**Shear modulus and volume per atom of crystals that contain silicon**

We calculated the shear modulus and volume per atom of 6 crystals that contain silicon with SOGGA, using VASP. The results are collected in the table. Unlike the other columns, the mean atomic mass followed directly from the formula.

```
crystal     structure  shear modulus (GPa)  mean atomic mass (u)  volume per atom (Å³)
Hf2SiGeO8       I-4m2               100.34                 48.81                11.054
Zr2SiGeO8       I-4m2                92.17                 34.26                11.286
AgSi2P3            Cm                39.78                 42.83                18.886
CuSi2P3          Imm2                54.16                 35.44                17.524
CuAgSi4P6          Cm                46.51                 39.13                18.200
ZrHfSiGeO8      I-4m2                96.22                 41.54                11.168
```

There was no exception: listing the crystals by volume per atom listed them by shear modulus in reverse. At the top of the range for shear modulus was Hf2SiGeO8 with 100.34 GPa. At the bottom was AgSi2P3 with 39.78 GPa.